**Computed shear modulus, mean nearest-neighbour distance and Poisson's ratio of crystals of space group Pmmm**

Using VASP and PBEsol, we determined the shear modulus, mean nearest-neighbour distance and Poisson's ratio of 9 crystals of space group Pmmm. The table summarizes these results.

\begin{tabular}{lrrr}
\hline
crystal & shear modulus (GPa) & mean nearest-neighbour distance (Å) & Poisson's ratio \\
\hline
ZnAgPt2 & 49.91 & 2.71 & 0.382 \\
YScInN3 & 114.13 & 2.30 & 0.242 \\
Sc3AlN4 & 163.66 & 2.16 & 0.202 \\
CsPbIBrCl & 8.65 & 3.15 & 0.320 \\
Sc3GaN4 & 140.89 & 2.19 & 0.229 \\
PdIr & 131.44 & 2.69 & 0.300 \\
Sc3InN4 & 136.91 & 2.24 & 0.226 \\
Pb4TeSe2S & 28.83 & 3.02 & 0.269 \\
YScB4 & 173.87 & 2.07 & 0.141 \\
\hline
\end{tabular}

A higher Poisson's ratio was, as a rule, accompanied by a larger mean nearest-neighbour distance. One deviation concerned ZnAgPt2 and CsPbIBrCl. Although ZnAgPt2 had the higher Poisson's ratio, with 0.382 against 0.320, its mean nearest-neighbour distance (2.71 Å) was smaller than that of CsPbIBrCl (3.15 Å). The Poisson's ratio did not vary monotonically down the group in the series Sc3AlN4 0.202, Sc3GaN4 0.229, Sc3InN4 0.226. For the 5 crystals that contain scandium, the mean Poisson's ratio came to 0.208. For the remaining crystals it came to 0.318. Of the crystals listed, ZnAgPt2 had the highest Poisson's ratio (0.382) and YScB4 the lowest (0.141).